# Calculated band gaps of crystals of four elements

For 9 crystals of four elements, the band gaps were calculated with r2SCAN+D3(BJ), using GPAW. The table collects the results. The geometries are those obtained by relaxing each crystal with PBEsol. The column of mean atomic masses is derived from the formulas rather than computed. Whether every crystal here can actually be made is not answered by these calculations. Some are known only on paper.

| crystal | band gap (eV) | mean atomic mass (u) |
|---|---|---|
| Li2HClO (Pnma) | 5.825 | 13 |
| NaLiCO3 (C2/m) | 5.092 | 15 |
| AlGaB2N4 (Amm2) | 3.696 | 22 |
| Al2Ga2AsP3 (Pm) | 1.661 | 45 |
| Be3Cd3Se5S (P3m1) | 1.599 | 66 |
| ZnCdTeSe (P3m1) | 1.263 | 96 |
| GaBSbP (P3m1) | 0.898 | 58 |
| AlIn2SbAs4 (P3m1) | 0.000 | 85 |
| In2B2AsP3 (Pm) | 0.000 | 52 |

Crystals with a higher mean atomic mass mostly have a smaller band gap. Compare ZnCdTeSe with In2B2AsP3: a higher mean atomic mass for ZnCdTeSe (96 u against 52 u) comes with a larger band gap (1.263 eV against 0.000 eV). The 3 crystals that contain arsenic have a mean band gap of 0.554 eV, the others one of 3.062 eV.